For 10 point defects in crystals that contain aluminium, the distance to the site's neighbours, substitution energy and change in volume per atom were calculated with PET-OMat-S+D3(BJ). The calculations were run in UPET, and the results are collected in the table.

<table>
<tr><th>crystal</th><th>crystal structure</th><th>defect</th><th>mean distance to neighbours (Å)</th><th>substitution energy (eV)</th><th>change in volume (%)</th></tr>
<tr><td>Al5B2As5P2</td><td>R3m</td><td>Si-doped, cell of 42 atoms</td><td>2.34</td><td>1.00</td><td>−0.617</td></tr>
<tr><td>AlGa4P5</td><td>R3m</td><td>Si-doped, cell of 30 atoms</td><td>2.38</td><td>2.27</td><td>0.960</td></tr>
<tr><td>Mn4Al11</td><td>P-1</td><td>Cr-doped, cell of 30 atoms</td><td>2.61</td><td>0.57</td><td>0.665</td></tr>
<tr><td>AlGa3P4</td><td>P-43m</td><td>Cd-doped, cell of 32 atoms</td><td>2.50</td><td>1.69</td><td>1.442</td></tr>
<tr><td>AlBP2</td><td>P3m1</td><td>Ge-doped, cell of 36 atoms</td><td>2.39</td><td>−0.07</td><td>3.156</td></tr>
<tr><td>Al2Se3</td><td>Cc</td><td>I-doped, cell of 30 atoms</td><td>2.63</td><td>0.54</td><td>1.038</td></tr>
<tr><td>Al3Sb2As</td><td>P3m1</td><td>Se-doped, cell of 36 atoms</td><td>2.56</td><td>−0.75</td><td>−1.214</td></tr>
<tr><td>AlGa3O6</td><td>R3</td><td>Sn-doped, cell of 40 atoms</td><td>2.07</td><td>4.87</td><td>2.576</td></tr>
<tr><td>Al6GaP7</td><td>Cm</td><td>Cd-doped, cell of 42 atoms</td><td>2.52</td><td>1.65</td><td>1.132</td></tr>
<tr><td>YAl2N3</td><td>P-3m1</td><td>Pb-doped, cell of 24 atoms</td><td>2.26</td><td>6.00</td><td>5.503</td></tr>
</table>

Among the listed crystals, the substitution energy is highest for Pb-doped YAl2N3, at 6.00 eV, and lowest for Se-doped Al3Sb2As, at −0.75 eV. Substitution energy and distance to the site's neighbours tend to run in opposite directions: where the substitution energy is higher, the distance to the site's neighbours is mostly smaller. An exception is found for Cr-doped Mn4Al11 and Ge-doped AlBP2: the substitution energy of Cr-doped Mn4Al11 is higher (0.57 eV against −0.07 eV), yet its distance to the site's neighbours is larger (2.61 Å against 2.39 Å). The tendency is also broken by Cd-doped AlGa3P4 and Si-doped Al5B2As5P2. With 1.69 eV, the substitution energy of Cd-doped AlGa3P4 is higher than the 1.00 eV of Si-doped Al5B2As5P2, whereas its distance to the site's neighbours of 2.50 Å is larger than the 2.34 Å of Si-doped Al5B2As5P2.

Only neutral defects are considered, and atoms are taken to be exchanged with the pure elements in the energies given.